For 15 crystals that contain niobium we now have extinction coefficient at 193 nm, mean nearest-neighbour distance and formation energy, calculated at the PBEsol level in VASP 6.6.1. They are all in the table.

```
crystal    structure  extinction coefficient at 193 nm  mean nearest-neighbour distance (Å)  formation energy (eV/atom)
Ta3NbAl12      Im-3m                              2.98                               2.8034                     -0.1812
Ti3NbAl12      Im-3m                              3.26                               2.7829                     -0.3526
Nb2Ni5Pd5       Pmmm                              2.07                               2.6100                     -0.2448
Nb3Si          Pm-3n                              2.61                               2.6042                     -0.4235
Nb2Cu3        P4/nmm                              2.28                               2.5819                      0.0629
Ba2HfNbO6     P4/mmm                              0.85                               2.2212                     -3.2056
Ba2NbSnO6      Fm-3m                              0.84                               2.2031                     -2.6140
NbSnPb2O6     P4/mmm                              1.78                               2.1822                     -1.7650
SrNbO3          R-3c                              1.13                               2.1424                     -2.9769
Zr2TiNbN2       Amm2                              2.21                               2.1382                     -1.3234
CaNbO3          R-3c                              1.19                               2.0855                     -2.9235
Rb2KNb3O9       P3m1                              0.30                               2.0731                     -2.6003
NaNbO3          P4mm                              0.94                               2.0407                     -2.5928
TaNbAl2O8         P2                              0.98                               1.8963                     -2.9818
Nb2MoO8         Cmm2                              0.95                               1.8481                     -2.4800
```

Formation energy and extinction coefficient at 193 nm tend to go up together here: where the formation energy is higher, the extinction coefficient at 193 nm is mostly higher as well. Not every pair follows it. For Rb2KNb3O9 the formation energy is -2.6003 eV/atom and for TaNbAl2O8 it is -2.9818 eV/atom, but the extinction coefficient at 193 nm of Rb2KNb3O9 (0.30) is lower than that of TaNbAl2O8 (0.98). Of all crystals in the table, Ti3NbAl12 has the highest extinction coefficient at 193 nm (3.26) and Rb2KNb3O9 the lowest extinction coefficient at 193 nm (0.30). Mean extinction coefficient at 193 nm: 1.00 for the 9 crystals that contain oxygen, 2.57 for all others.